### Films with (001) faces and their calculated surface energy, density of states near the Fermi level and maximum atomic spin moment

The table gives the surface energy, density of states near the Fermi level and maximum atomic spin moment calculated for 7 films with (001) faces. The calculations were performed with FLEUR MaX-R8.1 at the PBEsol level.

| crystal | crystal structure | film | surface energy (J/m²) | DOS within 0.2 eV of the Fermi level (states/eV per atom) | max. spin moment of an atom (μB) |
|---|---|---|---|---|---|
| MnO(001) | rock salt | 8.7 Å | 0.636 | 0.36 | 4.195 |
| CrSb2(001) | Pnnm | 7.9 Å | 0.988 | 0.68 | 3.330 |
| FeB(001) | Cmcm | 4.4 Å | 3.507 | 0.86 | 1.654 |
| CoCu2(001) | I4/mmm | 11.0 Å | 1.894 | 0.90 | 1.607 |
| Fe2Si(001) | I4/mmm | 8.8 Å | 3.182 | 1.01 | 2.190 |
| Co(001) | fcc | 19.1 Å | 2.941 | 1.13 | 1.852 |
| ErP(001) | rock salt | 5.6 Å | 0.847 | 8.47 | 2.648 |

Crystals with a higher surface energy tend to have a smaller maximum atomic spin moment. This tendency does not hold for Fe2Si(001) and CoCu2(001). Although Fe2Si(001) has the higher surface energy of the two (3.182 J/m² against 1.894 J/m²), its maximum atomic spin moment, 2.190 μB, is larger than that of CoCu2(001), 1.607 μB.